The table below lists the maximum shift of a host atom, outward shift of the neighbours and defect formation energy of 6 point defects in crystals that contain osmium, calculated with PET-OMAD-S in UPET 0.3.1.

| crystal | crystal structure | defect | max. shift of a host atom (Å) | mean outward shift of neighbours (Å) | defect formation energy (eV) |
|---|---|---|---|---|---|
| MgHfOs2C4 | P4mm | C vacancy (site 2 of 4), cell of 31 atoms | 0.2 | -0.1 | 0.168 |
| Al13Os4 | C2/m | Al vacancy (site 2 of 7), cell of 33 atoms | 1.0 | -0.2 | 0.204 |
| OsB2 | Pmmn | B vacancy, cell of 23 atoms | 0.1 | -0.1 | 1.502 |
| OsSe2 | Pa-3 | Os-on-Se antisite, cell of 24 atoms | 0.1 | -0.1 | 2.957 |
| CsOs2O6 | Fd-3m | Os vacancy, cell of 35 atoms | 0.2 | 0.1 | 3.602 |
| ZrOs | CsCl type | Zr vacancy, cell of 31 atoms | 0.1 | 0.0 | 4.454 |

At 0.1 Å, the outward shift of the neighbours of the Os vacancy in CsOs2O6 is the largest in the table, while the Al vacancy in Al13Os4 has the smallest, -0.2 Å. Crystals with a larger outward shift of the neighbours mostly have a higher defect formation energy as well. One case against the tendency: the C vacancy in MgHfOs2C4, with a larger outward shift of the neighbours than the Al vacancy in Al13Os4 (-0.1 Å against -0.2 Å), has a defect formation energy of 0.168 eV, which is lower than the 0.204 eV of the Al vacancy in Al13Os4. For these neutral defects, the energies assume that atoms are exchanged with the pure elements.